Density, band gap and volume per atom for crystals of three elements

Below you will find 16 crystals of three elements. Their density, band gap and volume per atom were computed with PW91 in GPAW 26.7.0.

```
crystal,structure,density (g/cm³),band gap (eV),volume per atom (Å³)
Na4HF3,Pm-3m,2.4,5.3,13.00
YSc2F9,Cmmm,2.7,6.2,17.99
CaClF,P4/nmm,3.0,5.7,17.51
LiPSe2,Cc,3.7,0.8,21.86
LiAl2Co,Heusler,3.9,0.0,12.65
TiV2Si6,C222,4.4,0.0,13.34
GaAlSb2,P-4m2,4.7,0.4,29.92
InBAs2,P3m1,5.4,0.0,21.03
ZrTaSi2,R-3m,7.4,0.0,18.31
Lu2Ga8Cu,P4/mmm,8.0,0.0,18.29
HfAlC2,P4/mmm,8.2,0.0,11.60
MnInCu2,Heusler,8.3,0.0,14.92
Lu2Ga8Co,P4/mmm,8.3,0.0,17.64
TiNbRu2,Heusler,9.3,0.0,15.30
Ni2RuGe,Heusler,9.6,0.0,12.55
AlNi2W,Heusler,10.5,0.0,12.92
```

AlNi2W comes out on top in density, at 10.5 g/cm³, while Na4HF3 sits at the bottom with 2.4 g/cm³. Crystals with a larger band gap tend to have a lower density, though not in every case.

Not every pair follows this. For GaAlSb2 the band gap is 0.4 eV and the density is 4.7 g/cm³. For LiAl2Co they are 0.0 eV and 3.9 g/cm³. So the larger band gap here comes with the higher density. The mean density is 2.7 g/cm³ for the 3 crystals that contain fluorine and 7.1 g/cm³ for all others.